### Crystals of the CdI2 type, calculated lattice parameter c and elastic constant C11

Below are lattice parameter c and elastic constant C11 of 12 crystals of the CdI2 type, all computed with r2SCAN in the unnamed code.

| crystal | c (Å) | C11 (GPa) |
|---|---|---|
| SrSi2 | 5.16 | 136.02 |
| NbRe2 | 2.75 | 493.54 |
| TiMo2 | 2.81 | 305.62 |
| Ag2F | 5.73 | 112.97 |
| Hf2C | 5.30 | 342.77 |
| Nb2B | 5.03 | 366.85 |
| TiW2 | 2.77 | 349.41 |
| Ta2Nb | 2.87 | 271.38 |
| Ga2Au | 5.81 | 73.77 |
| NbMo2 | 2.79 | 368.38 |
| Nb2Si | 5.31 | 212.99 |
| Li2F | 5.06 | 83.97 |

- The lattice parameter c is mostly smaller where the elastic constant C11 is higher.
- Compare Nb2Si with Li2F. With 212.99 GPa, Nb2Si has the higher elastic constant C11 (against 83.97 GPa), yet its lattice parameter c of 5.31 Å is larger than the 5.06 Å of Li2F.
- Another exception: Hf2C has a higher elastic constant C11 than Ta2Nb (342.77 GPa against 271.38 GPa) and still a larger lattice parameter c (5.30 Å against 2.87 Å).
- Of all entries, NbRe2 has the highest elastic constant C11 (493.54 GPa) and Ga2Au the lowest (73.77 GPa).
- For the 5 crystals that contain niobium, the mean elastic constant C11 comes to 342.63 GPa. The remaining crystals give 200.65 GPa.
- For Nb2B and NbMo2, elastic constant C11 is nearly equal (366.85 GPa against 368.38 GPa), while lattice parameter c differs clearly (5.03 Å against 2.79 Å).